The mean nearest-neighbour distance, density and density of states near the Fermi level of crystals that contain tantalum

The following table gathers the mean nearest-neighbour distance, density and density of states near the Fermi level of 9 crystals that contain tantalum. All values come from calculations with AM05, carried out in SIESTA 5.4.2.

```
crystal             mean nearest-neighbour distance (Å)  density (g/cm³)  DOS within 0.2 eV of the Fermi level (states/eV per atom)
TaSiC2 (P3m1)                                    1.9693            7.939                                                      0.216
Ta2C (CdI2 type)                                 2.1748           15.292                                                      0.237
HfTa2NbV2C4 (Pm)                                 2.1283           10.845                                                      0.269
TaMoN2 (P-3m1)                                   2.1856           12.425                                                      0.379
TiTaRuW (F-43m)                                  2.7072           13.963                                                      0.539
Ta2NbV2CrC4 (Pm)                                 2.0564            9.795                                                      0.570
TaGe (zinc blende)                               2.5008            8.743                                                      0.816
TaAlNiRu (P4mm)                                  2.5757           11.090                                                      0.832
Ta5Mo3 (R32)                                     2.6369           14.528                                                      1.058
```

On the whole, crystals with a higher density of states near the Fermi level also tend to have a larger mean nearest-neighbour distance, although the trend is not without exceptions. Looking closely, Ta2NbV2CrC4 and Ta2C do not fit the pattern. The density of states near the Fermi level is 0.570 states/eV per atom for Ta2NbV2CrC4 and 0.237 states/eV per atom for Ta2C, while the mean nearest-neighbour distance is 2.0564 Å for Ta2NbV2CrC4 and 2.1748 Å for Ta2C, so the mean nearest-neighbour distance of Ta2NbV2CrC4 is smaller. Of the crystals in the table, Ta5Mo3 has the highest density of states near the Fermi level, 1.058 states/eV per atom, and TaSiC2 the lowest, 0.216 states/eV per atom. The 4 crystals that contain carbon have a mean density of states near the Fermi level of 0.323 states/eV per atom, while the remaining ones average 0.725 states/eV per atom.